Calculations with r2SCAN in VASP gave the lattice parameter c, volume per atom and density of states near the Fermi level of 12 crystals of the CdI2 type. The table shows the results. The formula alone gives the mean atomic mass. No calculation is needed for it.

\begin{tabular}{lrrrr}
\hline
crystal & c (Å) & volume per atom (Å³) & mean atomic mass (u) & DOS within 0.2 eV of the Fermi level (states/eV per atom) \\
\hline
Na2F & 5.915 & 19.2 & 21.7 & 0.141 \\
Sc2C & 5.665 & 18.1 & 34.0 & 0.757 \\
Ti2O & 4.821 & 12.1 & 37.2 & 0.321 \\
ZnAl2 & 6.884 & 15.5 & 39.8 & 0.327 \\
SrSi2 & 5.160 & 23.5 & 47.9 & 0.172 \\
NaGe2 & 5.006 & 23.3 & 56.1 & 0.415 \\
Ag2O & 4.876 & 14.2 & 77.2 & 0.589 \\
Ag2F & 5.723 & 14.8 & 78.2 & 0.113 \\
In2Cu & 6.391 & 20.5 & 97.7 & 0.337 \\
TaMo2 & 2.804 & 16.4 & 124.3 & 0.490 \\
NbRe2 & 7.024 & 15.9 & 155.1 & 0.776 \\
PtBi2 & 5.530 & 27.7 & 204.3 & 0.576 \\
\hline
\end{tabular}

NbRe2 has the largest lattice parameter c in the table, 7.024 Å. TaMo2 has the smallest, 2.804 Å. We find no clear link between the lattice parameter c and the volume per atom here.